The following table lists 11 crystals of space group P4_2/mnm together with their Poisson's ratio and transverse speed of sound, values that were obtained from MACE-MPA-0 calculations carried out in MACE.

| crystal | Poisson's ratio | transverse speed of sound (km/s) |
|---|---|---|
| Ta2ZnO6 | 0.301 | 3.2 |
| NbO2 | 0.357 | 3.6 |
| CdBi2O6 | 0.316 | 2.4 |
| Al2TeO6 | 0.262 | 4.8 |
| GeO2 | 0.238 | 4.7 |
| Ni2TeO6 | 0.281 | 3.3 |
| CaBi2O6 | 0.302 | 2.5 |
| ZnO | 0.376 | 2.4 |
| CaTa2O6 | 0.299 | 3.4 |
| Be3B2O6 | 0.264 | 5.9 |
| SnO2 | 0.290 | 3.6 |

Looking across the table, the Poisson's ratio is mostly lower where the transverse speed of sound is higher, even if this does not hold for every pair of crystals. An exception can be seen in NbO2 compared with Ta2ZnO6, since NbO2 has a higher transverse speed of sound (3.6 km/s as opposed to 3.2 km/s) but a higher Poisson's ratio (0.357 as opposed to 0.301). A further exception is found for Be3B2O6 and GeO2. Of the two, Be3B2O6 has the higher transverse speed of sound (5.9 km/s against 4.7 km/s), yet its Poisson's ratio of 0.264 is higher than the 0.238 of GeO2.